Values of distance to the site's neighbours and change in volume per atom calculated for point defects in crystals that contain silicon

Calculations with LDA, carried out in CP2K, provided the distance to the site's neighbours and change in volume per atom of the 11 point defects in crystals that contain silicon given in the table.

```
crystal     crystal structure                                             defect  mean distance to neighbours (Å)  change in volume (%)
Si11Ge                  P-4m2                                            4.55% B                             2.05                -3.741
Ti3VSi2Ge2               Pmmm  12.5% Al, −1.6% biaxial strain in the (001) plane                             2.71                 0.375
Si2GeSn                  P3m1                                           12.5% In                             2.63                 2.790
SiGe                     P3m1                                            16.7% B                             2.17                -6.287
Si2Ge3Sn5                 R3m                         Al-doped, cell of 30 atoms                             2.58                -1.278
Si3Sn2Pb3                P3m1                                            16.7% P                             2.58                 0.619
Si                       R-3m     6.25% P, −2% biaxial strain in the (111) plane                             2.33                -0.431
SiGePbC                  P3m1                                             25% Sb                             2.52                 4.598
SiGe2                    F222    12.5% As, −1% biaxial strain in the (110) plane                             2.43                 0.097
Si3Ge                    Pmm2                                           5.56% Ga                             2.37                 0.586
Si3Ge2C                  P3m1                                              25% P                             2.26                -3.487
```

The change in volume per atom ranges from -6.287 % for SiGe with 16.7% B to 4.598 % for SiGePbC with 25% Sb. Where the change in volume per atom is larger, the distance to the site's neighbours is mostly larger too. This trend is not followed by SiGePbC with 25% Sb and Ti3VSi2Ge2 with 12.5% Al. For SiGePbC with 25% Sb, the change in volume per atom is 4.598 % and the distance to the site's neighbours is 2.52 Å, while for Ti3VSi2Ge2 with 12.5% Al they are 0.375 % and 2.71 Å. Thus the change in volume per atom of SiGePbC with 25% Sb is larger, but its distance to the site's neighbours is smaller. The tendency is also not followed by Si3Ge with 5.56% Ga and Al-doped Si2Ge3Sn5. A larger change in volume per atom is computed for Si3Ge with 5.56% Ga (0.586 %) than for Al-doped Si2Ge3Sn5 (-1.278 %), whereas the distance to the site's neighbours of Si3Ge with 5.56% Ga, 2.37 Å, is smaller than that of Al-doped Si2Ge3Sn5, 2.58 Å.